**Computed density of states near the Fermi level, surface energy and mean nearest-neighbour distance for films with (010) faces**

The density of states near the Fermi level, surface energy and mean nearest-neighbour distance in this table rest on calculations with PBEsol in SIESTA and cover 11 films with (010) faces.

| crystal | crystal structure | film | DOS within 0.2 eV of the Fermi level (states/eV per atom) | surface energy (J/m²) | mean nearest-neighbour distance (Å) |
|---|---|---|---|---|---|
| FeNiF4(010) | Cmmm | 10.1 Å | 0.90 | 0.5 | 2.01 |
| Li2CuO2(010) | Immm | 7.4 Å | 0.64 | 0.8 | 1.92 |
| Ca2Cu(010) | Pnma | 8.3 Å | 0.77 | 0.9 | 2.76 |
| CoNiAs2(010) | Pnnm | 12.5 Å | 0.58 | 1.2 | 2.32 |
| TiSi(010) | Cmmm | 8.3 Å | 0.86 | 1.5 | 2.62 |
| MgCu2O3(010) | Pmmn | 9.3 Å | 0.63 | 1.7 | 1.98 |
| NiPtGe2(010) | P2_1/m | 7.2 Å | 0.52 | 1.7 | 2.38 |
| PtSi(010) | Pnma | 9.0 Å | 0.34 | 1.8 | 2.39 |
| TiVSi4(010) | Amm2 | 7.0 Å | 0.52 | 2.1 | 2.45 |
| Cu3Pt(010) | C2/m | 8.1 Å | 0.32 | 2.4 | 2.51 |
| CoNiSiGe(010) | Pmc2_1 | 11.6 Å | 0.38 | 2.4 | 2.27 |

A mean surface energy of 1.9 J/m² holds for the 4 crystals that contain silicon, against 1.3 J/m² for the rest. The table shows a tendency for the density of states near the Fermi level to be lower when the surface energy is higher. TiSi(010) runs against this trend. Its surface energy is higher than that of Li2CuO2(010) (1.5 J/m² against 0.8 J/m²), yet its density of states near the Fermi level is higher (0.86 states/eV per atom against 0.64 states/eV per atom).